## Table of estimated Vickers hardness and Debye temperature for crystals that contain antimony

Each of the 11 crystals that contain antimony in this table comes with its estimated Vickers hardness and Debye temperature, as calculated with GFN1-xTB in tblite.

```
crystal             estimated Vickers hardness (GPa)  elastic Debye temperature (K)
B4SbP3 (Amm2)                                   17.2                         736.21
Al5SbP4 (I-4)                                    5.1                         406.75
Ga4SbP3 (Amm2)                                   5.0                         320.60
Al4SbP3 (Amm2)                                   4.9                         386.25
Al7SbAs2P4 (Cm)                                  4.8                         377.41
Ga4SbAsP2 (Cm)                                   4.8                         300.67
AlGa7Sb2As6 (R3)                                 4.5                         273.31
AlGa6Sb2As5 (Cm)                                 4.0                         261.09
Ga4SbAs3 (Amm2)                                  4.0                         256.43
Al3Ga3SbAs5 (P3m1)                               3.5                         261.72
In5SbP4 (I-4)                                    3.1                         225.40
```

B4SbP3 has the highest estimated Vickers hardness in the table, at 17.2 GPa, and In5SbP4 the lowest, at 3.1 GPa. The estimated Vickers hardness generally follows the Debye temperature. Crystals with a higher Debye temperature mostly show a higher estimated Vickers hardness, even if not all of them do. Compare Al3Ga3SbAs5 with Ga4SbAs3. Al3Ga3SbAs5 has a higher Debye temperature, 261.72 K against 256.43 K, and still its estimated Vickers hardness, at 3.5 GPa, is lower than that of Ga4SbAs3, at 4.0 GPa. Swap one element for the next one down its group and the estimated Vickers hardness changes, but not always in the same direction: B4SbP3 17.2 GPa, Al4SbP3 4.9 GPa, Ga4SbP3 5.0 GPa.